# Band gap and net spin moment per atom for a set of crystals of three elements

We consider here 11 crystals of three elements, whose band gap and net spin moment per atom were computed with rSCAN in GPAW and are listed in the table that follows. Before these calculations, the structures were relaxed using r2SCAN. The mean atomic mass is not a result of the calculations but follows directly from the chemical formula.

| crystal | structure | band gap (eV) | net moment per atom (μB) | mean atomic mass (u) |
|---|---|---|---|---|
| MnSO4 | Cmcm | 2.5 | 0.8 | 25 |
| MnCdS2 | Cm | 1.7 | 0.0 | 58 |
| MnCdTe2 | Cm | 1.6 | 0.0 | 106 |
| Na2CuF4 | P2_1/c | 1.5 | 0.1 | 27 |
| MnCdSe2 | Cm | 1.4 | 0.0 | 81 |
| Mn2TeSe | P4/mmm | 0.7 | 0.0 | 79 |
| AlMo4S8 | F-43m | 0.0 | 0.1 | 51 |
| Fe3NiB2 | Cmcm | 0.0 | 1.2 | 41 |
| TiAlFe2 | Heusler | 0.0 | 0.2 | 47 |
| Nb3VO8 | Cmmm | 0.0 | 0.3 | 38 |
| LaVO3 | R-3c | 0.0 | 0.4 | 48 |

The net spin moment per atom and the mean atomic mass broadly move in opposite directions: where the one is larger, the other is usually lower. Compare LaVO3 with Na2CuF4. With 0.4 μB against 0.1 μB, LaVO3 has a larger net spin moment per atom, yet its mean atomic mass of 48 u is higher than the 27 u of Na2CuF4. For the other crystals the mean net spin moment per atom is 0.4 μB, while for the 3 that contain cadmium it is 0.0 μB.